Using CP2K with LDA, we computed the effective hole mass, effective electron mass, band gap and lattice parameter a of 9 crystals with the rock-salt structure. The table summarizes the results.

\begin{tabular}{lrrrr}
\hline
crystal & hole mass (mₑ) & electron mass (mₑ) & band gap (eV) & a (Å) \\
\hline
CaO & 0.8 & 0.51 & 3.37 & 4.732 \\
MgS & 0.5 & 0.32 & 2.48 & 5.168 \\
InF & 0.1 & 0.11 & 0.51 & 5.341 \\
TlF & 0.4 & 0.23 & 1.58 & 5.434 \\
MgSe & 0.6 & 0.27 & 1.54 & 5.443 \\
NaCl & 1.2 & 0.37 & 4.99 & 5.495 \\
CaS & 0.4 & 0.37 & 2.11 & 5.594 \\
NaBr & 0.9 & 0.29 & 4.06 & 5.820 \\
CaTe & 0.3 & 0.30 & 1.27 & 6.230 \\
\hline
\end{tabular}

Looking across the table, band gap and effective hole mass mostly move together, a larger band gap usually meaning a larger effective hole mass. CaS runs against this trend: its band gap is larger than that of MgSe (2.11 eV against 1.54 eV), yet its effective hole mass, at 0.4 mₑ, is smaller than the 0.6 mₑ of MgSe.